**Crystals of space group Pmn2_1: calculated density, mean nearest-neighbour distance and formation energy**

Consider the 10 crystals of space group Pmn2_1 in the table below, whose density, mean nearest-neighbour distance and formation energy have been obtained from MACE-MPA-0+D3(BJ) calculations run in MACE. The mean atomic mass is simply obtained from the formula of each crystal, not from the calculations.

```
crystal   density (g/cm³)  mean nearest-neighbour distance (Å)  formation energy (eV/atom)  mean atomic mass (u)
AlGaSe3              4.29                                2.374                       -0.58                 66.72
CdSeO4               5.17                                1.768                       -1.07                 42.56
Bi2IClO2             7.57                                2.468                       -1.28                102.05
MgZnO2               4.22                                1.973                       -2.21                 30.42
AlGaO3               3.40                                1.750                       -2.52                 28.94
TiGeO4               5.09                                1.919                       -2.55                 30.75
ZrGeO4               5.57                                1.956                       -2.64                 37.98
HfGeO4               7.91                                1.950                       -2.77                 52.52
TaNbO5               5.89                                1.900                       -2.85                 50.55
ZrTiO4               2.90                                1.902                       -3.24                 33.85
```

The density and the mean atomic mass tend to rise together: where the density is higher, the mean atomic mass is usually higher too. ZrGeO4 and AlGaSe3 go against this tendency. ZrGeO4 has the higher density (5.57 g/cm³ against 4.29 g/cm³), yet its mean atomic mass is lower: 37.98 u against 66.72 u. The density of AlGaSe3 is lower than that of ZrGeO4 even though AlGaSe3 has the heavier atoms. This is explained by the volume per atom, which is 25.848 Å³ for AlGaSe3 and only 11.325 Å³ for ZrGeO4. Because density equals mean atomic mass over volume per atom, the extra room taken by each atom of AlGaSe3 more than cancels its extra mass.